Given below: formation energy, phonon-limited resistivity at 300 K and electron mean free path at 300 K of 6 crystals of space group Ima2. All values were calculated with PBEsol, using the unnamed code.

| crystal | formation energy (eV/atom) | resistivity from phonons at 300 K (μΩ cm) | electron mean free path at 300 K (nm) |
|---|---|---|---|
| TaWSi | -0.39 | 49.0 | 2.69 |
| HfWSi | -0.48 | 43.1 | 5.87 |
| HfTaSi | -0.69 | 28.0 | 5.27 |
| HfNbSi | -0.72 | 28.8 | 5.34 |
| ZrTaSi | -0.70 | 26.4 | 5.76 |
| HfMoSi | -0.59 | 48.3 | 6.51 |

Formation energy and phonon-limited resistivity at 300 K mostly rise together: a higher formation energy usually means a higher phonon-limited resistivity at 300 K. An exception: the formation energy of HfWSi is higher than that of HfMoSi (-0.48 eV/atom against -0.59 eV/atom), but its phonon-limited resistivity at 300 K is lower (43.1 μΩ cm against 48.3 μΩ cm).